# Maximum atomic spin moment and maximum gap near the Fermi level of point defects in crystals that contain chlorine: calculated values

The following table presents the maximum atomic spin moment and maximum gap near the Fermi level of 12 point defects in crystals that contain chlorine, as calculated with HSE06@PBE using GPAW. Prior to these calculations, the structures were relaxed with r2SCAN.

| crystal | crystal structure | defect | max. spin moment of an atom (μB) | max. gap near the Fermi level (eV) |
|---|---|---|---|---|
| YClO | P4/nmm | Zr-doped, cell of 24 atoms | 0.537 | 4.774 |
| MgZn3Cl8 | P1 | S-doped, cell of 24 atoms | 0.460 | 2.884 |
| CsMgCl3 | P6_3/mmc | S-doped, cell of 30 atoms | 0.434 | 3.748 |
| SrClF | P4/nmm | S-doped, cell of 24 atoms | 0.432 | 4.107 |
| Li3BrCl2 | Immm | S-doped, cell of 30 atoms | 0.386 | 4.366 |
| KNaCl2 | P4/mmm | Te-doped, cell of 32 atoms | 0.360 | 2.842 |
| CaCl2 | Pnnm | 25% Sb | 0.348 | 2.165 |
| CdCl2 | – | 25% Sb, sheet | 0.347 | 1.878 |
| Mg4AsBr3Cl2 | P-62m | Mg vacancy (next to 2 As and 3 Br), cell of 29 atoms | 0.280 | 1.929 |
| Na4AgCl5 | Immm | Se-doped, cell of 30 atoms | 0.165 | 2.587 |
| GaTeCl | – | Si-doped, sheet, cell of 36 atoms | 0.155 | 1.669 |
| K2BrClO6 | R3m | Se-doped, cell of 40 atoms | 0.131 | 3.571 |

Among the crystals in the table, Zr-doped YClO has the largest maximum gap near the Fermi level, at 4.774 eV, and Si-doped GaTeCl has the smallest maximum gap near the Fermi level, at 1.669 eV. In general, the maximum atomic spin moment tends to be larger where the maximum gap near the Fermi level is larger. One deviation concerns Se-doped K2BrClO6 and CaCl2 with 25% Sb. The maximum gap near the Fermi level is larger for Se-doped K2BrClO6, at 3.571 eV against 2.165 eV, but the maximum atomic spin moment of Se-doped K2BrClO6, 0.131 μB, is smaller than that of CaCl2 with 25% Sb, 0.348 μB.